# Values of volume per atom, band gap and density in crystals of space group P2_1/c

What follows is a table of volume per atom, band gap and density for 12 crystals of space group P2_1/c, computed with r2SCAN in VASP. The mean atomic mass column did not need any calculation, since it comes straight from the chemical formula.

\begin{tabular}{lrrrr}
\hline
crystal & volume per atom (Å³) & band gap (eV) & density (g/cm³) & mean atomic mass (u) \\
\hline
Na3InF6 & 13.197 & 6.180 & 3.7 & 30 \\
HfSnO4 & 12.299 & 3.326 & 8.1 & 60 \\
Na2CuF4 & 11.883 & 1.573 & 3.7 & 27 \\
ZrS2 & 20.693 & 1.006 & 4.2 & 52 \\
VTeO4 & 12.724 & 0.837 & 5.3 & 40 \\
ZrSe2 & 23.828 & 0.648 & 5.8 & 83 \\
Ag2Se & 21.310 & 0.000 & 7.7 & 98 \\
VO2 & 9.169 & 0.000 & 5.0 & 28 \\
Pt5Se4 & 18.796 & 0.000 & 12.7 & 143 \\
PdPtAs4 & 18.162 & 0.000 & 9.2 & 100 \\
Co2SiGe & 12.118 & 0.000 & 7.5 & 55 \\
NiPtAs4 & 17.024 & 0.000 & 9.0 & 92 \\
\hline
\end{tabular}

There is a tendency for a larger volume per atom to go with a higher mean atomic mass. It is a tendency, not a strict rule. Compare Na3InF6 with Co2SiGe: the volume per atom is 13.197 Å³ for Na3InF6 and 12.118 Å³ for Co2SiGe, so Na3InF6 has the larger volume per atom. Even so, its mean atomic mass of 30 u is lower than the 55 u of Co2SiGe.